# Crystals of space group Fddd, with calculated mean nearest-neighbour distance and formation energy

The table below lists mean nearest-neighbour distance and formation energy for 9 crystals of space group Fddd, calculated with PBE in the unnamed plane-wave code.

```
crystal     mean nearest-neighbour distance (Å)  formation energy (eV/atom)
LiAuO                                     2.010                     -0.9157
InOF                                      2.170                     -1.9796
InClO                                     2.317                     -1.0847
LiAuS                                     2.410                     -0.7426
K2Ag2GeSe4                                2.655                     -0.6416
K2Na2GeSe4                                2.711                     -0.9491
MnSn2                                     2.786                      0.0231
VSn2                                      2.797                     -0.0522
NbSn2                                     2.904                     -0.1348
```

The data show that a larger mean nearest-neighbour distance is usually found alongside a higher formation energy. One departure from this concerns LiAuO and InClO. Although the formation energy of LiAuO is higher, at -0.9157 eV/atom against -1.0847 eV/atom, its mean nearest-neighbour distance is smaller, at 2.010 Å against 2.317 Å. Of all entries, NbSn2 has the largest mean nearest-neighbour distance (2.904 Å) and LiAuO the smallest (2.010 Å).